The volume per atom and maximum zone-centre phonon frequency without LO shift of 9 crystals of space group Fd-3m were calculated with PBE. The program was VASP. The results are in the table.

| crystal | volume per atom (Å³) | max. phonon at Γ, no LO shift (cm⁻¹) |
|---|---|---|
| Sn3N4 | 13.642 | 699.8 |
| NaTl | 28.333 | 140.6 |
| LiRhO2 | 9.824 | 505.6 |
| Ca2Ta2O7 | 13.273 | 876.1 |
| Y2Hf2O7 | 13.163 | 778.4 |
| CsSe2O6 | 13.728 | 507.5 |
| TiS2 | 19.708 | 367.8 |
| LiGa | 15.288 | 346.2 |
| SnS2 | 24.422 | 304.1 |

Crystals with a larger volume per atom mostly have a lower maximum zone-centre phonon frequency without LO shift. The trend has exceptions. One is Sn3N4. Its volume per atom is 13.642 Å³, above the 9.824 Å³ of LiRhO2. But its maximum zone-centre phonon frequency without LO shift, 699.8 cm⁻¹, is higher than the 505.6 cm⁻¹ of LiRhO2. On average, the volume per atom is 12.497 Å³ for the crystals that contain oxygen, of which there are 4. It is 20.279 Å³ for the rest.